**Calculated minimum direct gaps of crystals of space group P-6m2**

Calculated minimum direct gaps (method HSE06@PBE, code GPAW) are tabulated for 16 crystals of space group P-6m2. Geometries were taken from a prior relaxation with rev-vdW-DF2. The column for mean atomic mass is derived from the formula alone.

| crystal | minimum direct gap (eV) | mean atomic mass (u) |
|---|---|---|
| Mo2Te3Se | 1.107 | 108.9 |
| GaTe | 1.029 | 98.7 |
| WMoS4 | 2.079 | 68.0 |
| SnC | 1.732 | 65.4 |
| CdZnS2 | 2.054 | 60.5 |
| GaP | 1.732 | 50.3 |
| BAs | 1.080 | 42.9 |
| GeC | 2.248 | 42.3 |
| GaN | 2.834 | 41.9 |
| Ga2B2AsN3 | 1.008 | 34.8 |
| GaB5As3N3 | 0.715 | 32.5 |
| Al2B2AsN3 | 0.933 | 24.1 |
| BP | 1.244 | 20.9 |
| AlN | 2.886 | 20.5 |
| SiC | 2.667 | 20.0 |
| Al3B3PN5 | 0.499 | 17.9 |

Mean atomic mass and minimum direct gap show no consistent trend with respect to each other here. AlN has the largest minimum direct gap in the table (2.886 eV), and Al3B3PN5 has the smallest minimum direct gap (0.499 eV).